Using VASP 6.6.1 with rSCAN, effective electron mass, mean nearest-neighbour distance and formation energy were calculated for 7 crystals that contain strontium. The table gives the results.

```
crystal    structure  electron mass (mₑ)  mean nearest-neighbour distance (Å)  formation energy (eV/atom)
Sr2HfSnO6       I4/m               0.395                                 2.17                      −3.150
RbSr2AsI2      P-6m2               0.273                                 3.36                      −1.644
NaSr2AsI2      P-6m2               0.250                                 3.20                      −1.578
SrHfO3        I4/mcm               0.615                                 2.18                      −3.756
SrSnO3        I4/mcm               0.303                                 2.16                      −2.516
Sr2ScNbO6       Pmm2               0.976                                 2.10                      −3.404
SrSn3Te4       Pm-3m               0.129                                 3.24                      −0.679
```

- Of all entries, SrSn3Te4 has the highest formation energy (−0.679 eV/atom) and SrHfO3 the lowest (−3.756 eV/atom).
- Broadly, where the formation energy is higher, the effective electron mass is smaller.
- Sr2ScNbO6 and SrHfO3 go against this: Sr2ScNbO6 has the higher formation energy (−3.404 eV/atom against −3.756 eV/atom), yet its effective electron mass is larger, 0.976 mₑ against 0.615 mₑ.